**Electron affinity, ionisation energy and band gap for a set of films that contain tellurium**

We start with a table of 10 films that contain tellurium. Its columns show the electron affinity, ionisation energy and band gap, each calculated with the unnamed code at the HSE06 level. The crystal structures used here had already been relaxed with r2SCAN, which is a different method.

```
crystal             crystal structure    film  electron affinity (eV)  ionisation energy (eV)  band gap (eV)
MgZn2Cd2Te5(11-20)                R3m   4.5 Å                   2.934                   6.012          3.078
Zn5Te4Se(11-20)                   R3m   8.5 Å                   3.145                   5.820          2.675
BaMo3Te3(0001)                 P6_3/m   4.6 Å                   3.402                   5.016          1.614
Cu2SiTe3(100)                    Imm2   4.2 Å                   3.712                   5.223          1.511
Hg3TeS2(11-20)                   P3m1   4.4 Å                   3.807                   5.830          2.022
ZnHg2TeS2(100)                   Imm2   8.6 Å                   4.043                   6.077          2.035
La2SbTe3(100)                  P4/nmm   8.8 Å                   4.289                   4.919          0.630
ZnHg2Te3(010)                    Imm2  20.0 Å                   4.293                   5.373          1.080
Cu2GeTeS2(100)                   Imm2   7.8 Å                   4.436                   5.600          1.163
Cu2SnTe3(010)                    Imm2   6.4 Å                   4.649                   5.155          0.506
```

Broadly speaking, where the band gap is larger, the ionisation energy is higher as well. Not every pair follows this. The ionisation energy of BaMo3Te3(0001) (5.016 eV) is lower than that of ZnHg2Te3(010) (5.373 eV), even though BaMo3Te3(0001) has a larger band gap, 1.614 eV against 1.080 eV. The ionisation energy ranges from 4.919 eV for La2SbTe3(100) up to 6.077 eV for ZnHg2TeS2(100).